Calculated volume per atom, bulk modulus, Young's modulus and Poisson's ratio of crystals that contain hafnium

Below are 12 crystals that contain hafnium with their volume per atom, bulk modulus, Young's modulus and Poisson's ratio. I computed every value in UPET at the PET-OMat-S+D3(BJ) level.

| crystal | structure | volume per atom (Å³) | bulk modulus (GPa) | Young's modulus (GPa) | Poisson's ratio |
|---|---|---|---|---|---|
| Hf3Si3N8 | P-6 | 13.397 | 142.78 | 110 | 0.372 |
| Hf3Si3N8 | Imm2 | 11.285 | 159.63 | 130 | 0.364 |
| Hf5GeN8 | R-3m | 12.668 | 210.26 | 201 | 0.341 |
| HfSO | P2_13 | 15.020 | 146.58 | 154 | 0.325 |
| Cs4ZrHfIBr11 | Cm | 36.629 | 11.14 | 14 | 0.288 |
| ZrHfCl8 | P2 | 27.538 | 11.35 | 15 | 0.273 |
| HfSn2S6 | R-3 | 22.363 | 41.15 | 59 | 0.260 |
| ZrHfSnSe6 | P312 | 24.974 | 38.04 | 55 | 0.260 |
| HfVO4 | P2_1 | 10.403 | 182.59 | 263 | 0.260 |
| Hf2SnSe3S3 | Cm | 23.487 | 38.88 | 58 | 0.251 |
| HfS3 | P2_1/m | 19.794 | 43.42 | 66 | 0.246 |
| HfSnS4 | P-3m1 | 22.075 | 41.25 | 65 | 0.236 |

Of all the crystals here, Cs4ZrHfIBr11 has the largest volume per atom (36.629 Å³) and HfVO4 the smallest volume per atom (10.403 Å³). As a rule, the bulk modulus is lower where the volume per atom is larger, though not in every case. Hf5GeN8 has a larger volume per atom than Hf3Si3N8 (Imm2) (12.668 Å³ against 11.285 Å³), yet its bulk modulus is higher (210.26 GPa against 159.63 GPa). Of the crystals in the table, 3 contain zirconium. Their mean volume per atom is 29.714 Å³, while the others average 16.721 Å³.